Table of maximum zone-centre phonon frequency without LO shift and minimum optical phonon frequency: crystals that contain gallium

For this sheet I ran PET-MAD-S 1.6 calculations in UPET 0.3.1 on 13 crystals that contain gallium. The table gives the resulting maximum zone-centre phonon frequency without LO shift and minimum optical phonon frequency.

```
crystal,"max. phonon at Γ, no LO shift (cm⁻¹)",min. optical phonon at Γ (cm⁻¹)
GaIn2Te2Se (Immm),134.2,-82.4
Ga2SbBr (R-3m),148.1,-80.5
V2Ga (I4/mmm),257.0,216.7
GaAs (wurtzite),260.4,63.0
GaBiN2 (P4/mmm),284.1,-284.1
Ta3V3GaGe (R3),293.4,100.4
GaIn6As5P2 (R3m),322.3,26.1
LiGaAg2 (Heusler),340.4,99.4
Ga5SbAs2P2 (Cm),350.3,63.8
GaAuS3 (Cc),366.0,78.8
AlGaCo2 (P4/mmm),387.4,196.5
Al5Ga2InAs6N2 (Pm),658.2,49.0
Al2Ga4Sb3N3 (Cm),827.7,-51.1
```

Sorting the crystals by maximum zone-centre phonon frequency without LO shift does not bring their minimum optical phonon frequency into any recognisable order. The 3 crystals that contain aluminium have a mean maximum zone-centre phonon frequency without LO shift of 624.4 cm⁻¹. For the others the mean is 275.6 cm⁻¹. Among these crystals, the maximum zone-centre phonon frequency without LO shift of Al2Ga4Sb3N3 is highest, at 827.7 cm⁻¹, while that of GaIn2Te2Se is lowest, at 134.2 cm⁻¹. In the table I list one phonon frequency as negative. That is how an imaginary frequency is written, and it means the structure is not stable in this form.